This table holds calculated values of the Debye temperature and volume per atom for 15 crystals of space group Imm2. All calculations used GFN1-xTB and were run in tblite.

| crystal | elastic Debye temperature (K) | volume per atom (Å³) |
|---|---|---|
| B3PN2 | 1391.58 | 7.784 |
| B3P2N | 1138.55 | 9.739 |
| Al3AsP2 | 423.69 | 21.419 |
| Al5SbP4 | 408.33 | 21.949 |
| Al5As3P2 | 377.44 | 21.481 |
| Si7GeSn2 | 359.21 | 23.958 |
| Al5As4P | 345.70 | 21.577 |
| Ga3AsP2 | 337.65 | 22.928 |
| Si3Ge2Sn | 324.88 | 24.229 |
| Al3Ga2As4P | 322.86 | 22.346 |
| AlGa2As2P | 322.48 | 22.729 |
| Al2In3P5 | 321.59 | 24.250 |
| Ga5As4N | 300.63 | 21.324 |
| In3AsP2 | 231.51 | 27.017 |
| In5As2P3 | 225.84 | 27.125 |

In most cases, the crystal with the larger volume per atom has the lower Debye temperature. An example that does not fit is Si7GeSn2, whose volume per atom (23.958 Å³) is larger than that of Ga5As4N (21.324 Å³), although its Debye temperature (359.21 K) is higher than that of Ga5As4N (300.63 K). The volume per atom ranges from 7.784 Å³ for B3PN2 to 27.125 Å³ for In5As2P3.